Calculated mean nearest-neighbour distance, transverse speed of sound, Poisson's ratio and longitudinal speed of sound for a set of crystals of space group Amm2

The table below collects the mean nearest-neighbour distance, transverse speed of sound, Poisson's ratio and longitudinal speed of sound of 17 crystals of space group Amm2, all of which were calculated at the PBEsol level with the unnamed code.

```
crystal	mean nearest-neighbour distance (Å)	transverse speed of sound (km/s)	Poisson's ratio	longitudinal speed of sound (km/s)
AlIn3BiAs3	2.620	1.9	0.3167	3.7
Ag5S4NCl2	2.207	1.6	0.3975	3.9
ZrGePb2O6	1.986	2.2	0.3232	4.4
GaIn3As2P2	2.495	2.5	0.2855	4.5
ScTaPb2O6	2.040	2.4	0.3072	4.6
SrZrSi2	2.664	3.1	0.2136	5.1
Ba2TiPbO6	2.118	3.0	0.2540	5.2
TiNbGe2	2.706	2.4	0.3659	5.3
Ti2Pd3MoGe3	2.528	2.9	0.3144	5.7
Ti3W3Si4	2.463	3.7	0.2511	6.4
WMoSiGe3	2.642	4.0	0.1791	6.4
V3Rh5	2.607	3.4	0.2994	6.4
Ta2WMoC4	2.190	3.9	0.2566	6.8
Ta2WMoN4	2.185	3.8	0.2663	6.8
TaWMo2N4	2.166	3.9	0.2828	7.1
NbW2CN2	2.174	4.2	0.2456	7.2
ZrMo3CN3	2.125	3.5	0.3437	7.2
```

The largest mean nearest-neighbour distance in the set belongs to TiNbGe2 (2.706 Å), and the smallest to ZrGePb2O6 (1.986 Å). Across the table, the longitudinal speed of sound and the mean nearest-neighbour distance appear largely unrelated.

These calculations leave open whether each of the crystals can be made, and several of them have so far existed only on paper.